**Minimum direct gaps of crystals of space group P4/mmm: calculated values**

The following table presents the minimum direct gaps of 11 crystals of space group P4/mmm, as calculated with HSE06@PBE using GPAW. The atomic positions and cell shapes were taken from earlier relaxations carried out with PBE. The mean atomic mass given in the table is not a result of the calculations. It follows directly from the chemical formula.

| crystal | mean atomic mass (u) | minimum direct gap (eV) |
|---|---|---|
| Cs2BrCl | 95 | 5.568 |
| KLaZr2O6 | 46 | 5.130 |
| SrHf2SnO6 | 66 | 4.245 |
| CsCa2Nb3O10 | 41 | 4.054 |
| RbCa2Nb3O10 | 38 | 4.051 |
| YTaPb2O6 | 78 | 3.221 |
| Hf3SnO8 | 65 | 3.210 |
| HfAl2SnO6 | 45 | 3.169 |
| TaGaSn2O6 | 58 | 2.588 |
| K6IBrO2 | 47 | 2.390 |
| In2BrCl | 86 | 1.700 |

No evident connection between the minimum direct gap and the mean atomic mass can be discerned in these data. With minimum direct gaps of 3.221 eV and 3.169 eV, YTaPb2O6 and HfAl2SnO6 are nearly alike in this respect. Their mean atomic masses, however, are 78 u and 45 u respectively.